Films that contain indium: mean nearest-neighbour distance, surface energy and band gap

Here are 10 films that contain indium with their mean nearest-neighbour distance, surface energy and band gap, all calculated with PBEsol in VASP.

| crystal | crystal structure | film | mean nearest-neighbour distance (Å) | surface energy (J/m²) | band gap (eV) |
|---|---|---|---|---|---|
| Sc5InN6(100) | C2/m | 9.6 Å | 2.11 | 2.78 | 0.560 |
| GaInAs2(11-20) | R3m | 4.2 Å | 2.45 | 0.47 | 1.536 |
| MgIn(110) | P4/mmm | 4.6 Å | 3.14 | 0.69 | 0.000 |
| Al5InAs3P3(010) | Cm | 6.0 Å | 2.39 | 0.90 | 0.372 |
| ZnInNiBi(11-20) | P3m1 | 4.3 Å | 2.51 | 0.82 | 0.000 |
| ScGa2InO6(10-10) | P-3m1 | 5.7 Å | 1.94 | 0.88 | 2.117 |
| TaInO4(001) | P2/c | 5.2 Å | 1.91 | 1.31 | 2.723 |
| InAgBi(010) | Imm2 | 4.2 Å | 2.94 | 0.51 | 0.000 |
| InN(001) | rock salt | 13.9 Å | 2.31 | 0.93 | 0.000 |
| InNi2Sb(100) | Pmn2_1 | 7.7 Å | 2.53 | 1.25 | 0.000 |

The mean nearest-neighbour distance and the band gap mostly run against each other. A larger mean nearest-neighbour distance usually comes with a smaller band gap. Against this tendency, GaInAs2(11-20) has a larger mean nearest-neighbour distance than InN(001) (2.45 Å against 2.31 Å) and yet a larger band gap (1.536 eV against 0.000 eV).